**Formation energy, density of states near the Fermi level and volume per atom of crystals that contain barium**

This report covers 8 crystals that contain barium. Their formation energy, density of states near the Fermi level and volume per atom were obtained from PBE calculations carried out with VASP.

```
crystal             formation energy (eV/atom)  DOS within 0.2 eV of the Fermi level (states/eV per atom)  volume per atom (Å³)
Cs2BaHfS4 (P-3m1)                      -1.2714                                                        0.8                 31.11
Ba2TaFeO6 (P4/mmm)                     -2.5545                                                        0.2                 13.90
BaO2 (I4_1/amd)                        -1.0136                                                        1.8                 25.38
Ba6MgSc (P-6m2)                         0.1732                                                        2.0                 49.73
BaSb2 (Cmmm)                           -0.6412                                                        0.5                 37.38
BaInNi2Ge (I4mm)                       -0.3174                                                        0.6                 22.31
BaNiCuAs2 (I-4m2)                      -0.5703                                                        0.6                 20.82
Ba2TiMoO6 (P4/mmm)                     -2.7827                                                        0.3                 13.19
```

Sorted from the highest density of states near the Fermi level to the lowest density of states near the Fermi level, the list starts with Ba6MgSc at 2.0 states/eV per atom and ends with Ba2TaFeO6 at 0.2 states/eV per atom. A higher density of states near the Fermi level is usually found in the crystals with a larger volume per atom, although not in every case. An example that breaks the trend is BaSb2, which has a larger volume per atom than BaO2 (37.38 Å³ and 25.38 Å³) but a density of states near the Fermi level that is lower (0.5 states/eV per atom and 1.8 states/eV per atom).